**Defect formation energy and density of states near the Fermi level of silicon vacancies**

We calculated the defect formation energy and density of states near the Fermi level of 7 silicon vacancies with PBE, using GPAW 26.7.0, and the results are collected in the table.

```
crystal      crystal structure                                       defect  defect formation energy (eV)  DOS within 0.4 eV of the Fermi level (states/eV per atom)
Si2Ge3C3                  P3m1   Si vacancy (site 2 of 2), cell of 31 atoms                        -0.185                                                      0.141
Si3Ge                      R-3                 Si vacancy, cell of 31 atoms                         1.712                                                      0.192
CoNi3Si8                  Cmmm  Si vacancy (next to 4 Ni), cell of 23 atoms                         1.224                                                      0.275
CoNiSi4                   R-3m   Si vacancy (4-fold site), cell of 23 atoms                         1.871                                                      0.329
W3Si5Ge                     Cm   Si vacancy (site 2 of 5), cell of 26 atoms                         2.439                                                      0.335
Co3NiSi8                  Pmmm  Si vacancy (next to 4 Co), cell of 23 atoms                         2.169                                                      0.352
Pd3Pt3Si2Ge              P-62m                 Si vacancy, cell of 26 atoms                         2.779                                                      0.353
```

Of all the crystals listed, the Si vacancy in Pd3Pt3Si2Ge has the highest density of states near the Fermi level (0.353 states/eV per atom) and the Si vacancy in Si2Ge3C3 the lowest (0.141 states/eV per atom). If we compare the defect formation energy with the density of states near the Fermi level, we find that the two rise together for the most part. The tendency does not always hold. For the Si vacancy in Si3Ge the defect formation energy is 1.712 eV, for the Si vacancy in CoNi3Si8 it is 1.224 eV. The density of states near the Fermi level of the Si vacancy in Si3Ge is 0.192 states/eV per atom, which is lower than the 0.275 states/eV per atom of the Si vacancy in CoNi3Si8. The defects carry no charge, and the energies assume that atoms are exchanged with the pure elements.